**Table of density, transverse speed of sound and c-axis product of resistivity and mean free path for crystals of space group P4/mmm that contain ruthenium**

The table lists density, transverse speed of sound and c-axis product of resistivity and mean free path for 16 crystals of space group P4/mmm that contain ruthenium, calculated with PBEsol in the unnamed code.

```
crystal   density (g/cm³)  transverse speed of sound (km/s)  c-axis product of resistivity and mean free path (×10⁻¹⁶ Ω m²)
Al3Ni2Ru              6.7                             3.860                                                           25.59
Ti3AlRu2              7.0                             3.369                                                           18.98
Al2CoRu               7.2                             4.031                                                           10.53
TiAl2Ru3              8.3                             3.627                                                            7.96
Nb3AlRu2              8.8                             2.902                                                           25.42
Al3PtRu2              9.8                             3.264                                                           20.42
TiCuRu2               9.9                             2.894                                                            7.34
TiNb2Ru3              9.9                             2.782                                                            6.75
NbRuMo2              10.4                             3.002                                                            6.23
TaAl2Ru3             10.6                             3.415                                                           12.66
Co2RuMo              10.8                             3.943                                                            6.70
TiTa2Ru3             13.1                             2.623                                                            6.10
TaCo2Ru              13.2                             3.272                                                            5.67
Ta2NbRu3             13.5                             2.457                                                           11.76
Ta3GaRu2             14.2                             2.289                                                           24.95
Ta3Ru2W              16.2                             2.404                                                           22.60
```

In general, where the density is higher, the transverse speed of sound is lower. Compare Co2RuMo (density 10.8 g/cm³, transverse speed of sound 3.943 km/s) with Nb3AlRu2 (density 8.8 g/cm³, transverse speed of sound 2.902 km/s). Here the crystal with the higher density has the higher transverse speed of sound. The comparison of TaCo2Ru with TiNb2Ru3 gives a further deviation. Although the density of TaCo2Ru is higher (13.2 g/cm³ against 9.9 g/cm³), the transverse speed of sound of TaCo2Ru is higher (3.272 km/s against 2.782 km/s).